### Calculated elastic constant C11, lattice parameter a and Poisson's ratio of crystals with the bcc structure

The table lists elastic constant C11, lattice parameter a and Poisson's ratio for 8 crystals with the bcc structure. All values were calculated with MACE-MPA-0 in MACE.

| crystal | C11 (GPa) | a (Å) | Poisson's ratio |
|---|---|---|---|
| Cr | 461.63 | 2.87 | 0.2237 |
| V | 270.54 | 2.98 | 0.4472 |
| Ta | 240.55 | 3.32 | 0.4200 |
| Li | 21.86 | 3.43 | 0.2851 |
| Mg | 40.18 | 3.57 | 0.3653 |
| Na | 8.15 | 4.18 | 0.3413 |
| Sr | 12.24 | 4.77 | 0.3456 |
| Rb | 8.70 | 5.61 | 0.3728 |

No consistent trend links the elastic constant C11 to the Poisson's ratio across these crystals. V has the highest Poisson's ratio in the table, at 0.4472. Cr has the lowest, at 0.2237.